# Table of mean nearest-neighbour distance and formation energy for crystals that contain cobalt

Here are the mean nearest-neighbour distance and formation energy of 13 crystals that contain cobalt, as obtained from SevenNet-l3i5 calculations with SevenNet 0.13.0. The mean atomic mass column needs no calculation, since it is fixed by the formula.

| crystal | structure | mean atomic mass (u) | mean nearest-neighbour distance (Å) | formation energy (eV/atom) |
|---|---|---|---|---|
| CoNi3Si8 | Imma | 38.3 | 2.326 | -0.40 |
| Al5Co2Cu3 | P4/mmm | 44.3 | 2.539 | -0.39 |
| CoNiPd2Si4 | P4mm | 55.4 | 2.402 | -0.35 |
| MnCo | WC type | 56.9 | 2.422 | -0.07 |
| Mn2Co4WMoP4 | Pm | 62.4 | 2.272 | -0.61 |
| CoNiCuGe2 | Pm | 65.3 | 2.412 | -0.24 |
| YCo3 | R-3m | 66.4 | 2.545 | -0.20 |
| MnCo2WP2 | Pmn2_1 | 69.8 | 2.275 | -0.58 |
| MnFe5Co2NiPt | Pm | 70.6 | 2.400 | -0.06 |
| CoIrSi2Ge2 | R-3m | 75.4 | 2.370 | -0.30 |
| Co2Pt2Si3Ge | Pm | 83.1 | 2.328 | -0.55 |
| MnCo5Pt2 | I4/mmm | 92.5 | 2.596 | -0.07 |
| Fe2Co3Pt3 | P4mm | 109.2 | 2.511 | -0.14 |

MnFe5Co2NiPt has the highest formation energy in the table at -0.06 eV/atom, and Mn2Co4WMoP4 the lowest formation energy at -0.61 eV/atom. There is a tendency for the formation energy to be higher where the mean nearest-neighbour distance is larger.

Compare Al5Co2Cu3 with MnFe5Co2NiPt: at 2.539 Å against 2.400 Å, the mean nearest-neighbour distance of Al5Co2Cu3 is larger, while its formation energy of -0.39 eV/atom is lower than the -0.06 eV/atom of MnFe5Co2NiPt. YCo3 and MnCo are another exception: YCo3 has the larger mean nearest-neighbour distance (2.545 Å against 2.422 Å), yet its formation energy is lower, at -0.20 eV/atom compared with -0.07 eV/atom for MnCo. A close match in mean nearest-neighbour distance does not mean a close formation energy. CoNiPd2Si4 and MnFe5Co2NiPt have 2.402 Å and 2.400 Å, but -0.35 eV/atom and -0.06 eV/atom.